## Results for crystals that contain nitrogen: density and volume per atom

Calculated quantities: density and volume per atom. Set: 20 crystals that contain nitrogen. Method: PBEsol. Program: unnamed code.

\begin{tabular}{lrrr}
\hline
crystal & structure & density (g/cm³) & volume per atom (Å³) \\
\hline
GaAlN2 & C2/m & 5.85 & 8.9 \\
ScBN2 & P3m1 & 3.58 & 9.7 \\
NbRuN2 & P-3m1 & 8.93 & 10.3 \\
TaNbN2 & Pbcm & 12.00 & 10.4 \\
TaNb5CN5 & P3m1 & 9.49 & 10.6 \\
Zr2HfTi2N5 & R3m & 8.14 & 10.7 \\
Zr2Ta3NbN6 & P-6m2 & 11.54 & 10.8 \\
Sc4GaN5 & I4/m & 4.89 & 10.9 \\
Zr2Nb3C2N3 & Cm & 7.74 & 11.3 \\
ZrTaCN & R3m & 10.83 & 11.4 \\
Zr2HfN3 & Cm & 9.56 & 11.7 \\
Y3Sc4N7 & R3m & 5.18 & 12.5 \\
Ti3VAl2N2 & P3m1 & 4.60 & 12.5 \\
Nb2Ag2N3F3 & C2 & 6.52 & 12.7 \\
La2Sc2Ga2InN7 & Imm2 & 6.62 & 12.9 \\
GeSn2N4 & P2\_1/m & 5.73 & 15.2 \\
Hf2AlN & R-3m & 10.67 & 15.5 \\
Ga3In2As2N3 & C2 & 6.22 & 16.8 \\
AlGaSbN & Pmm2 & 5.30 & 18.2 \\
Ga4Sb3N & P-43m & 5.87 & 23.3 \\
\hline
\end{tabular}

Sorting the entries by density does not produce any recognizable order in volume per atom. Density is the mean atomic mass divided by the volume per atom. With the mass in u and the volume in Å³, the quotient is multiplied by 1.6605 to give g/cm³. The density is almost equal for GaAlN2 (5.85 g/cm³) and Ga4Sb3N (5.87 g/cm³). The volume per atom, however, differs clearly: 8.9 Å³ against 23.3 Å³.